**Computed elastic constant C12, elastic constant C44 and Young's modulus, crystals of two elements**

The data set covers 16 crystals of two elements. Their elastic constant C12, elastic constant C44 and Young's modulus are computed values, from MACE-MPA-0 calculations run in MACE 0.3.16.

| crystal | structure | C12 (GPa) | C44 (GPa) | Young's modulus (GPa) |
|---|---|---|---|---|
| CaO | rock salt | 58.8 | 78 | 183.4 |
| Al2Ru | P4/mmm | 47.1 | 81 | 184.5 |
| HfS | WC type | 87.7 | 106 | 243.9 |
| NbP | WC type | 125.9 | 147 | 290.6 |
| ScFe5 | P6/mmm | 67.7 | 81 | 196.7 |
| NiTe | NiAs type | 79.5 | 35 | 94.1 |
| NdTe | rock salt | 13.1 | 5 | 51.9 |
| V7Cu | I4/mmm | 126.1 | 43 | 126.0 |
| MnFe2 | CdI2 type | 51.0 | 68 | 191.3 |
| WN | WC type | 428.8 | 190 | 563.4 |
| MnCo3 | P-6m2 | 148.0 | 78 | 235.6 |
| Cd2Pt | antifluorite | 68.8 | 16 | 40.2 |
| NdSe | rock salt | 16.7 | 11 | 71.6 |
| TaS | I4_1md | 199.2 | 101 | 305.8 |
| Pd5Sn | R32 | 139.0 | 30 | 102.4 |
| PtS | P4_2/mmc | 58.7 | 18 | 75.6 |

Sorting the table by Young's modulus shows that the elastic constant C44 is mostly higher where the Young's modulus is higher, though not in every case. MnCo3 and Al2Ru go against this tendency. The Young's modulus of MnCo3 is higher (235.6 GPa compared with 184.5 GPa), but its elastic constant C44, at 78 GPa, is lower than the 81 GPa of Al2Ru. Of the crystals listed, NdTe has the lowest elastic constant C44 (5 GPa) and WN the highest (190 GPa).